# Density and volume per atom of crystals of space group Cc, calculated values

The following table reports calculated density and volume per atom for 9 crystals of space group Cc. The calculations were made with PET-MAD-S 1.6, and UPET was used throughout. It should be understood that the mean atomic mass follows from the formula and is not a calculated result.

| crystal | density (g/cm³) | volume per atom (Å³) | mean atomic mass (u) |
|---|---|---|---|
| Ge2SiN4 | 5.116 | 10.63 | 32.77 |
| Ga2O3 | 4.697 | 13.25 | 37.49 |
| Cu2SnS3 | 4.737 | 19.98 | 57.00 |
| Ga2S3 | 3.573 | 21.90 | 47.13 |
| AgHgAsS3 | 5.822 | 22.80 | 79.93 |
| Zn2CdSe3 | 5.403 | 24.59 | 80.01 |
| Ga2Se3 | 4.958 | 25.21 | 75.27 |
| RbCdH2I3O | 4.034 | 30.70 | 74.57 |
| Ga2Te3 | 5.443 | 31.87 | 104.45 |

- In general, a larger volume per atom is accompanied by a higher mean atomic mass, though the relation is not strict.
- Compare RbCdH2I3O and AgHgAsS3: the volume per atom is larger for RbCdH2I3O (30.70 Å³ against 22.80 Å³), whereas the mean atomic mass of RbCdH2I3O is lower (74.57 u against 79.93 u). This does not follow the tendency.
- The largest volume per atom in the table belongs to Ga2Te3 (31.87 Å³). The smallest is that of Ge2SiN4 (10.63 Å³).